## Band gap, formation energy and volume per atom of crystals of space group Cm

For 15 crystals of space group Cm, the band gap, formation energy and volume per atom were computed at the r2SCAN level in VASP and are listed here.

\begin{tabular}{lrrr}
\hline
crystal & band gap (eV) & formation energy (eV/atom) & volume per atom (Å³) \\
\hline
Al2GaInSb2P2 & 0.34 & -0.307 & 25.820 \\
Zn2Cd9HgS12 & 1.50 & -0.767 & 24.442 \\
Al2Ga5InAs8 & 1.09 & -0.483 & 23.441 \\
AlInP2 & 1.93 & -0.538 & 22.925 \\
Al3Ga3SbAs3P2 & 1.07 & -0.482 & 22.915 \\
Ga4Sb3As2N3 & 0.00 & 0.072 & 20.410 \\
TiW2Si3 & 0.00 & -0.293 & 14.543 \\
TiW3Si5 & 0.00 & -0.260 & 13.977 \\
Si5Ge2C3 & 0.00 & 0.161 & 13.859 \\
NbVMoO8 & 1.30 & -2.465 & 13.435 \\
Ta3NbO5 & 0.00 & -2.095 & 11.804 \\
MgNbVO6 & 2.81 & -2.824 & 11.657 \\
Al2SiGeO7 & 4.52 & -2.817 & 10.425 \\
ScZn2Al3O8 & 3.47 & -2.916 & 10.246 \\
WMo2N3 & 0.00 & -0.436 & 10.042 \\
\hline
\end{tabular}

The 5 crystals that contain oxygen had a mean band gap of 2.42 eV, the others one of 0.59 eV. As a tendency, a larger band gap went with a lower formation energy in this table. Comparing Al3Ga3SbAs3P2 with Ta3NbO5 gave an exception. Al3Ga3SbAs3P2 had a larger band gap, 1.07 eV against 0.00 eV, and still a formation energy that was higher, -0.482 eV/atom against -2.095 eV/atom.